For this table I ran MACE 0.3.16 with MACE-MPA-0+D3(BJ) on 13 crystals of three elements and took their formation energy, Poisson's ratio and Young's modulus from the output.

```
crystal          structure  formation energy (eV/atom)  Poisson's ratio  Young's modulus (GPa)
W3Se5S                  Cm                      −0.645             0.23                  107.5
SrSnO3    cubic perovskite                      −2.469             0.25                  222.5
BaTiO3    cubic perovskite                      −3.314             0.24                  277.4
Hf2Se3S                 Pm                      −1.463             0.20                   65.4
ScAlO3                 R32                      −3.433             0.28                  259.9
GeBiTe3              P-31m                      −0.157             0.30                   39.6
HfSi5N8               R-3m                      −1.086             0.20                  518.0
Zn4Te3Se                Pm                      −0.445             0.33                   54.3
Al4GaP5               Imm2                      −0.548             0.31                  112.6
MgHg4Te5              Imm2                      −0.229             0.35                   35.0
AlIn3O4               Amm2                      −1.726             0.37                   67.4
BiSbSe3                R3m                      −0.376             0.30                   42.4
CaZnO2                 R3m                      −2.220             0.40                   55.2
```

Of all the crystals here, GeBiTe3 has the highest formation energy, −0.157 eV/atom, and ScAlO3 the lowest formation energy, −3.433 eV/atom. There is a loose tendency for crystals with a higher Young's modulus to have a lower formation energy. I'd point out Al4GaP5 and CaZnO2 as a counterexample. Al4GaP5 has a Young's modulus of 112.6 GPa and CaZnO2 one of 55.2 GPa, while their formation energies are −0.548 eV/atom and −2.220 eV/atom, so the formation energy of Al4GaP5 is higher. Although Zn4Te3Se and CaZnO2 are about level in Young's modulus, at 54.3 GPa and 55.2 GPa, they are well apart in formation energy, at −0.445 eV/atom and −2.220 eV/atom. The 5 crystals that contain oxygen have a mean formation energy of −2.632 eV/atom. For the others it is −0.619 eV/atom.